## A table of work function and density of states near the Fermi level for films with (001) faces

All values in the table are calculated results: the work function and density of states near the Fermi level of 10 films with (001) faces, obtained with LDA in Quantum ESPRESSO 7.5.

\begin{tabular}{lrrrr}
\hline
crystal & crystal structure & film & work function (eV) & DOS within 0.2 eV of the Fermi level (states/eV per atom) \\
\hline
Fe(001) & bcc & 13.8 Å & 4.379 & 1.3 \\
HfSi(001) & Pnma & 7.8 Å & 4.266 & 0.8 \\
Hf2V3Si10(001) & – & 10 Å, Hf at the surface & 3.478 & 0.6 \\
YTiO3(001) & Pnma & 7.8 Å & 3.275 & 0.6 \\
Ti2Al3Ga(001) & – & 12 Å, Ga at the surface & 4.423 & 0.5 \\
TaNb2CN2(001) & Immm & 14.0 Å & 3.718 & 0.5 \\
MnZnSe2(001) & – & 10 Å, Zn at the surface & 4.561 & 0.5 \\
PdSe2(001) & Pa-3 & 9.2 Å & 4.991 & 0.4 \\
MgCuO2(001) & I4\_1/amd & 4.5 Å & 5.021 & 0.3 \\
ScSb(001) & rock salt & 11.5 Å & 4.506 & 0.2 \\
\hline
\end{tabular}

Crystals with a larger work function mostly have a lower density of states near the Fermi level. One case that goes against this is Fe(001) compared with Hf2V3Si10(001). With a work function of 4.379 eV against 3.478 eV, Fe(001) has the larger work function, but its density of states near the Fermi level of 1.3 states/eV per atom is higher than the 0.6 states/eV per atom of Hf2V3Si10(001). If we only looked at the work function, Fe(001) and Ti2Al3Ga(001) would seem alike (4.379 eV and 4.423 eV), but the density of states near the Fermi level separates them clearly (1.3 states/eV per atom against 0.5 states/eV per atom).